## Crystals of the CsCl type: lattice parameter a, elastic constant C12 and density of states near the Fermi level

This entry covers 9 crystals of the CsCl type. Their lattice parameter a, elastic constant C12 and density of states near the Fermi level were calculated with PW91, using VASP.

| crystal | a (Å) | C12 (GPa) | DOS within 0.2 eV of the Fermi level (states/eV per atom) |
|---|---|---|---|
| MgAg | 3.33 | 57 | 0.3 |
| MgAu | 3.31 | 73 | 0.3 |
| HfRu | 3.25 | 111 | 0.2 |
| AlCo | 2.85 | 131 | 0.4 |
| AlFe | 2.87 | 137 | 1.1 |
| AlNi | 2.89 | 137 | 0.4 |
| AlRu | 3.01 | 149 | 0.8 |
| TaNb | 3.32 | 149 | 1.5 |
| FeRu | 2.95 | 194 | 1.4 |

A higher elastic constant C12 usually goes with a higher density of states near the Fermi level here. This is a tendency, not a strict rule. HfRu has a higher elastic constant C12 than MgAg, at 111 GPa against 57 GPa. Yet its density of states near the Fermi level is lower, at 0.2 states/eV per atom against 0.3 states/eV per atom.